## Crystals that contain gallium: calculated transverse speed of sound and Young's modulus

This table covers 15 crystals that contain gallium. The columns give transverse speed of sound and Young's modulus, calculated with PET-OMat-S using UPET. The mean atomic mass is not a result of the calculations. It follows from the formula.

| crystal | transverse speed of sound (km/s) | Young's modulus (GPa) | mean atomic mass (u) |
|---|---|---|---|
| Al3GaSb4 (Amm2) | 2.6 | 72 | 80 |
| ScAl2GaN4 (Cm) | 4.5 | 207 | 28 |
| Sc3Ga2N5 (Immm) | 4.2 | 240 | 34 |
| TaGaCd2As4 (Pmm2) | 1.5 | 38 | 97 |
| Ga5AsP4 (R3m) | 3.3 | 116 | 55 |
| GaBSbAs (Pmm2) | 2.7 | 100 | 69 |
| Ga3InHg2Se8 (C2) | 1.7 | 43 | 97 |
| Sc7GaN8 (P2/m) | 5.4 | 323 | 31 |
| Sc2Ga8Cu (P4/mmm) | 2.2 | 81 | 65 |
| BaGa3Cu (I4mm) | 2.1 | 70 | 82 |
| Ga5Sb4As (R3m) | 2.4 | 73 | 91 |
| Ca2GaAgSe4 (I-42m) | 1.3 | 19 | 72 |
| Al2Ga3BiAs4 (R3m) | 2.4 | 76 | 77 |
| Y2Sc4GaInN8 (Fmm2) | 4.2 | 237 | 41 |
| Sc2AlGaN4 (R3m) | 5.0 | 308 | 30 |

Crystals with a higher transverse speed of sound mostly have a higher Young's modulus as well. The tendency does not hold for Al3GaSb4 and Sc2Ga8Cu. Al3GaSb4 has a higher transverse speed of sound (2.6 km/s vs. 2.2 km/s). Its Young's modulus is nonetheless lower (72 GPa vs. 81 GPa).